Distance to the site's neighbours, density of states near the Fermi level and substitution energy of point defects in crystals that contain zirconium

The distance to the site's neighbours, density of states near the Fermi level and substitution energy shown for the following 10 point defects in crystals that contain zirconium were obtained by calculation, with r2SCAN as the method and the unnamed code as the code.

```json
[
  {"crystal": "ZrHfTi2Si4", "crystal structure": "P-1", "defect": "In-doped, cell of 32 atoms", "mean distance to neighbours (Å)": 2.774, "DOS within 0.4 eV of the Fermi level (states/eV per atom)": 0.363, "substitution energy (eV)": 1.84},
  {"crystal": "Zr3AlIn2", "crystal structure": "P4/mmm", "defect": "Zn-doped, cell of 24 atoms", "mean distance to neighbours (Å)": 3.005, "DOS within 0.4 eV of the Fermi level (states/eV per atom)": 0.630, "substitution energy (eV)": 0.48},
  {"crystal": "ZrMo2", "crystal structure": "I4_1/amd", "defect": "Hf-doped, −0.8% biaxial strain in the (001) plane, cell of 24 atoms", "mean distance to neighbours (Å)": 3.163, "DOS within 0.4 eV of the Fermi level (states/eV per atom)": 0.574, "substitution energy (eV)": -0.11},
  {"crystal": "ZrAg5", "crystal structure": "P4/mmm", "defect": "Cu-doped, cell of 24 atoms", "mean distance to neighbours (Å)": 2.916, "DOS within 0.4 eV of the Fermi level (states/eV per atom)": 0.484, "substitution energy (eV)": 0.23},
  {"crystal": "ZrNbN2", "crystal structure": "P-6m2", "defect": "S-doped, cell of 36 atoms", "mean distance to neighbours (Å)": 2.399, "DOS within 0.4 eV of the Fermi level (states/eV per atom)": 0.375, "substitution energy (eV)": 2.69},
  {"crystal": "ZrTa5C6", "crystal structure": "P-3m1", "defect": "B-doped, cell of 48 atoms", "mean distance to neighbours (Å)": 2.252, "DOS within 0.4 eV of the Fermi level (states/eV per atom)": 0.275, "substitution energy (eV)": 0.08},
  {"crystal": "Zr6CN3", "crystal structure": "R3", "defect": "O-doped, cell of 30 atoms", "mean distance to neighbours (Å)": 2.321, "DOS within 0.4 eV of the Fermi level (states/eV per atom)": 0.486, "substitution energy (eV)": -2.07},
  {"crystal": "Zr2NbC2N", "crystal structure": "P-3m1", "defect": "Ta-doped, cell of 24 atoms", "mean distance to neighbours (Å)": 2.261, "DOS within 0.4 eV of the Fermi level (states/eV per atom)": 0.252, "substitution energy (eV)": -0.13},
  {"crystal": "Zr5TaGe4", "crystal structure": "P4/m", "defect": "Sb-doped, cell of 30 atoms", "mean distance to neighbours (Å)": 2.868, "DOS within 0.4 eV of the Fermi level (states/eV per atom)": 0.578, "substitution energy (eV)": 0.65},
  {"crystal": "ZrNi2Si2", "crystal structure": "I4/mmm", "defect": "Ta-doped, cell of 25 atoms", "mean distance to neighbours (Å)": 2.950, "DOS within 0.4 eV of the Fermi level (states/eV per atom)": 0.570, "substitution energy (eV)": 1.74}
]
```

At 3.163 Å, the distance to the site's neighbours of Hf-doped ZrMo2 is the largest in the set. At the other end is B-doped ZrTa5C6, with 2.252 Å. On the whole, the density of states near the Fermi level and the distance to the site's neighbours rise together: a higher density of states near the Fermi level mostly goes with a larger distance to the site's neighbours. One exception is O-doped Zr6CN3. Its density of states near the Fermi level of 0.486 states/eV per atom is higher than the 0.363 states/eV per atom of In-doped ZrHfTi2Si4, but its distance to the site's neighbours, 2.321 Å, is smaller than that of In-doped ZrHfTi2Si4, 2.774 Å. Sb-doped Zr5TaGe4 and Ta-doped ZrNi2Si2 likewise depart from the pattern. The density of states near the Fermi level is higher for Sb-doped Zr5TaGe4 (0.578 states/eV per atom) than for Ta-doped ZrNi2Si2 (0.570 states/eV per atom), whereas the distance to the site's neighbours is smaller for Sb-doped Zr5TaGe4 (2.868 Å) than for Ta-doped ZrNi2Si2 (2.950 Å). The crystals Cu-doped ZrAg5 and O-doped Zr6CN3 have nearly the same density of states near the Fermi level (0.484 states/eV per atom and 0.486 states/eV per atom), but clearly different values of the distance to the site's neighbours: 2.916 Å and 2.321 Å. Taking only the 3 crystals that contain carbon, the distance to the site's neighbours averages 2.278 Å. The remaining crystals average 2.868 Å.